# Single layers that contain oxygen compared by electron affinity, band gap and ionisation energy

Below are the electron affinity, band gap and ionisation energy of 11 single layers that contain oxygen. Each value was computed with PBEsol in Quantum ESPRESSO 7.5. Before these calculations, the structures had been relaxed with a different method, PBE.

```
crystal  electron affinity (eV)  band gap (eV)  ionisation energy (eV)
BrO3                        7.2           0.92                   8.116
VIBrO                       5.1           0.52                   5.588
NbIBrO                      4.5           0.87                   5.342
TaIBrO                      4.2           0.88                   5.074
ZnO                         3.7           0.73                   4.425
GeO                         2.7           2.99                   5.690
GeSnO2                      2.6           2.89                   5.473
CdPbO2                      2.4           1.53                   3.960
PbO                         2.1           2.47                   4.574
SrBi2O4                     2.1           2.74                   4.818
MgO                         2.0           3.03                   5.015
```

Of the crystals listed, MgO has the largest band gap, 3.03 eV, and VIBrO has the smallest, 0.52 eV. Crystals with a larger electron affinity tend to have a smaller band gap. The tendency does not hold for BrO3 and ZnO. The electron affinity of BrO3, 7.2 eV, is larger than that of ZnO, 3.7 eV, but its band gap, 0.92 eV, is larger than the 0.73 eV of ZnO. Likewise, GeO has a larger electron affinity than PbO (2.7 eV versus 2.1 eV), while the band gap of GeO is larger (2.99 eV versus 2.47 eV).